## Crystals of space group Cmce, with lattice parameter c and volume per atom

Below are 8 crystals of space group Cmce, each with its lattice parameter c and volume per atom as calculated with LDA in SIESTA.

| crystal | c (Å) | volume per atom (Å³) |
|---|---|---|
| PtGe2 | 5.971 | 17.2 |
| PdGe2 | 5.939 | 16.9 |
| RuGe2 | 5.718 | 15.9 |
| NiGe2 | 5.677 | 14.5 |
| Ca2TaO4 | 5.348 | 12.6 |
| Ca2IrO4 | 5.244 | 12.0 |
| Sb | 4.552 | 29.3 |
| Ga | 4.415 | 18.7 |

Sorting by volume per atom does not bring the lattice parameter c into any clear order. The volume per atom ranges from 12.0 Å³ for Ca2IrO4 up to 29.3 Å³ for Sb.